For 11 crystals of space group I-42m, the table gives the volume per atom and Young's modulus calculated with r2SCAN in the unnamed plane-wave code.

```
crystal     volume per atom (Å³)  Young's modulus (GPa)
Zr2GeSnO8                   10.9                    202
ZnAl2SiAs4                  22.2                    116
Th4As3PTe4                  27.4                     97
Ga4GeSb2Se                  26.3                     85
TiZnCu2S4                   18.8                     65
In4GeSb2Se                  32.5                     56
Li4CuAg3S4                  17.1                     56
Au2HgSiTe4                  31.0                     43
Ga2HgTe4                    32.4                     42
AlNi2AgTe4                  26.5                     35
Ca2AlAgTe4                  37.3                     12
```

Young's modulus and volume per atom tend to move in opposite directions here: a larger volume per atom mostly comes with a lower Young's modulus. Th4As3PTe4 and Li4CuAg3S4 go against this tendency. The volume per atom of Th4As3PTe4 is larger (27.4 Å³ against 17.1 Å³), but its Young's modulus is higher (97 GPa against 56 GPa). Of the crystals in the table, 3 contain germanium. Their mean Young's modulus is 114 GPa, while the remaining ones average 58 GPa.